## Table of lattice parameter b, density and volume per atom for crystals of space group P2_1 that contain germanium

In this exercise we work with 7 crystals of space group P2_1 that contain germanium, whose lattice parameter b, density and volume per atom were computed at the PBEsol level in GPAW.

| crystal | b (Å) | density (g/cm³) | volume per atom (Å³) |
|---|---|---|---|
| CoPtGe2 | 4.53 | 11.6 | 14.33 |
| SiGe5 | 5.88 | 5.4 | 20.04 |
| Ru2SiGe | 4.76 | 9.3 | 13.52 |
| CoPdGe2 | 4.75 | 9.4 | 13.79 |
| TiPtSiGe | 6.26 | 9.1 | 15.70 |
| CoNiGe2 | 4.62 | 8.9 | 12.26 |
| Co2SiGe | 4.49 | 8.0 | 11.31 |

If the rows are compared pairwise, the one with the larger lattice parameter b usually also has the larger volume per atom. Compare Ru2SiGe with CoPtGe2. With 4.76 Å against 4.53 Å, Ru2SiGe has the larger lattice parameter b, and still its volume per atom is smaller: 13.52 Å³ against 14.33 Å³.